This table gives calculated mean nearest-neighbour distance, minimum optical phonon frequency, density and maximum zone-centre phonon frequency without LO shift for 15 crystals of space group P4mm that contain selenium. The calculations used MACE-MPA-0 and were run in MACE 0.3.16.

| crystal | mean nearest-neighbour distance (Å) | min. optical phonon at Γ (cm⁻¹) | density (g/cm³) | max. phonon at Γ, no LO shift (cm⁻¹) |
|---|---|---|---|---|
| CeCu2BiSe2O2 | 2.43 | 45.6 | 7.8 | 356.4 |
| NaLiCu2Se2 | 2.64 | 66.6 | 4.7 | 211.0 |
| GaAgTeSe | 2.97 | -54.7 | 7.0 | 111.8 |
| WSeO6 | 1.74 | -134.7 | 5.1 | 905.3 |
| GaTlTeSe | 3.12 | -52.7 | 7.5 | 97.1 |
| Hf2Si2SeS | 2.64 | 92.3 | 8.4 | 294.5 |
| NaGaTeSe | 3.04 | -50.5 | 5.1 | 135.5 |
| Ta3SbSe10 | 2.48 | -64.6 | 3.9 | 276.2 |
| Mg2ZnCdSe4 | 2.71 | -47.9 | 5.3 | 227.4 |
| BaTiSe3 | 2.66 | -42.7 | 5.3 | 282.7 |
| Ta3NbSe10 | 2.46 | -62.5 | 4.2 | 277.2 |
| ZrPbSe3 | 2.65 | -33.1 | 5.6 | 291.6 |
| Zr2Ge2SeO | 2.59 | -218.1 | 6.7 | 304.5 |
| LaCu2BiSe2O2 | 2.44 | 27.4 | 7.6 | 376.9 |
| Pb2TeSe | 3.07 | -40.4 | 7.7 | 99.7 |

Crystals with a higher maximum zone-centre phonon frequency without LO shift generally have a smaller mean nearest-neighbour distance. Compared with Ta3NbSe10, Hf2Si2SeS has a higher maximum zone-centre phonon frequency without LO shift (294.5 cm⁻¹ versus 277.2 cm⁻¹) but a larger mean nearest-neighbour distance (2.64 Å versus 2.46 Å), contrary to the general pattern. The phonon table reports imaginary frequencies as negative values, and any such value indicates that the structure is not stable in this form.